## Comparing crystals of space group R3m by Debye temperature and longitudinal speed of sound

Below you will find 7 crystals of space group R3m. Their Debye temperature and longitudinal speed of sound were calculated with SevenNet-l3i5, and SevenNet 0.13.0 was the program used.

| crystal | elastic Debye temperature (K) | longitudinal speed of sound (km/s) |
|---|---|---|
| Ti3Co8Mo | 452 | 6.261 |
| Ta3Nb3Fe7 | 341 | 5.104 |
| Co2Ni2RuSi10 | 334 | 6.402 |
| B4SbAs5 | 300 | 4.811 |
| AlInCd3O6 | 295 | 5.173 |
| HgGeSnO | 148 | 2.905 |
| AlCdBiTe | 141 | 2.990 |

One trend stands out: when the longitudinal speed of sound is higher, the Debye temperature is in most cases higher too. Looking closely, Co2Ni2RuSi10 and Ti3Co8Mo do not fit the pattern. The longitudinal speed of sound is 6.402 km/s for Co2Ni2RuSi10 and 6.261 km/s for Ti3Co8Mo, while the Debye temperature is 334 K for Co2Ni2RuSi10 and 452 K for Ti3Co8Mo, so the Debye temperature of Co2Ni2RuSi10 is lower. Looking down the column, Ti3Co8Mo has the highest Debye temperature in the table (452 K), while AlCdBiTe has the lowest (141 K).